Tellurium vacancies and their computed gap between filled and empty levels and maximum shift of a host atom

We computed gap between filled and empty levels and maximum shift of a host atom with PBE in VASP 6.6.1 for 9 tellurium vacancies, and the table gives the results.

| crystal | crystal structure | defect | gap between filled and empty levels (eV) | max. shift of a host atom (Å) |
|---|---|---|---|---|
| SnBiSbTe4 | – | Te vacancy (next to 3 Sb and 3 Sn), sheet, cell of 27 atoms | 0.11 | 0.29 |
| MgTe | P6_422 | Te vacancy, cell of 23 atoms | 0.62 | 0.41 |
| GeSb4Te4 | P-3m1 | Te vacancy (6-fold site), cell of 35 atoms | 0.02 | 0.20 |
| Sb2Te3 | – | Te vacancy (3-fold site), sheet, cell of 34 atoms | 0.29 | 0.10 |
| ZnCdHgTe3 | P3m1 | Te vacancy (next to 1 Cd and 3 Hg), cell of 23 atoms | 0.78 | 2.69 |
| CdTe | zinc blende | Te vacancy, cell of 31 atoms | 1.04 | 0.91 |
| PdTe2 | Pa-3 | Te vacancy, cell of 23 atoms | 0.00 | 0.20 |
| Sn3PbTe4 | Pm-3m | Te vacancy (next to 2 Pb and 4 Sn), cell of 31 atoms | 0.00 | 0.23 |
| Te | P3_121 | Te vacancy, cell of 26 atoms | 0.00 | 0.20 |

There is a clear tendency in the table for a larger maximum shift of a host atom to come with a larger gap between filled and empty levels. The tendency does not hold for the Te vacancy in Sn3PbTe4 and the Te vacancy in Sb2Te3. The maximum shift of a host atom is 0.23 Å for the Te vacancy in Sn3PbTe4 and 0.10 Å for the Te vacancy in Sb2Te3, while the gap between filled and empty levels is 0.00 eV and 0.29 eV respectively, so the gap between filled and empty levels of the Te vacancy in Sn3PbTe4 is smaller.